**Maximum atomic spin moment and gap between filled and empty levels for aluminium vacancies in crystals that contain nitrogen**

The values in the table are not measured but calculated: maximum atomic spin moment and gap between filled and empty levels for 8 aluminium vacancies in crystals that contain nitrogen, obtained with PBEsol in VASP.

```
crystal     crystal structure                                                                               defect  max. spin moment of an atom (μB)  gap between filled and empty levels (eV)
Al5GaN6                  P31m                                           Al vacancy (site 2 of 2), cell of 35 atoms                               0.4                                       0.3
ScAlB2N4                   Pm                                                         Al vacancy, cell of 31 atoms                               0.2                                       0.0
AlBN2                     R3m                                                         Al vacancy, cell of 27 atoms                               0.6                                       0.6
Sc4Al3GaN8                 Pm                                           Al vacancy (site 1 of 3), cell of 31 atoms                               0.1                                       0.0
ScAlN2                   P3m1                                                         Al vacancy, cell of 35 atoms                               0.4                                       0.2
Al3BN4                  P-42m  Al vacancy (site 2 of 2), +2.4% biaxial strain in the (001) plane, cell of 31 atoms                               0.4                                       0.4
Mg3Al2N4                 C2/c                                                         Al vacancy, cell of 35 atoms                               0.3                                       0.0
Y3Al2InN6                P31m                                                         Al vacancy, cell of 35 atoms                               0.4                                       0.2
```

If we order the crystals by gap between filled and empty levels, the maximum atomic spin moment mostly increases along the list as well.